# Computed band gap, formation energy, density and mean nearest-neighbour distance of crystals that contain oxygen

The table below holds calculated values of band gap, formation energy, density and mean nearest-neighbour distance for 8 crystals that contain oxygen. All of them come from PBEsol runs in VASP.

```
crystal     structure  band gap (eV)  formation energy (eV/atom)  density (g/cm³)  mean nearest-neighbour distance (Å)
Ba2CeTiO6      P4/mmm            2.1                     −3.1726             6.25                                2.205
Hf4ZnCdO10       Amm2            3.6                     −3.0098             7.98                                2.019
MgSiO3           Pnma            5.8                     −2.7885             4.07                                1.839
Al2GeO5          Pnma            3.7                     −2.5960             3.88                                1.759
Li2TiWO6         P4/m            1.5                     −2.4583             5.38                                1.987
Zn2CdSn3O6         Cm            1.1                     −1.3147             5.73                                2.094
Cd3Se3O10        P2_1            3.2                     −1.0117             5.31                                1.800
HgPtO2         P2_1/c            0.4                     −0.4200            11.93                                2.031
```

Of all entries, Ba2CeTiO6 reaches the largest mean nearest-neighbour distance (2.205 Å), while Al2GeO5 stays at the smallest (1.759 Å). A higher density tends to go with a larger mean nearest-neighbour distance. Compare Hf4ZnCdO10 with Zn2CdSn3O6: Hf4ZnCdO10 has the higher density (7.98 g/cm³ versus 5.73 g/cm³) but the smaller mean nearest-neighbour distance (2.019 Å versus 2.094 Å). The band gaps here come from PBEsol, which usually gives smaller values than experiment.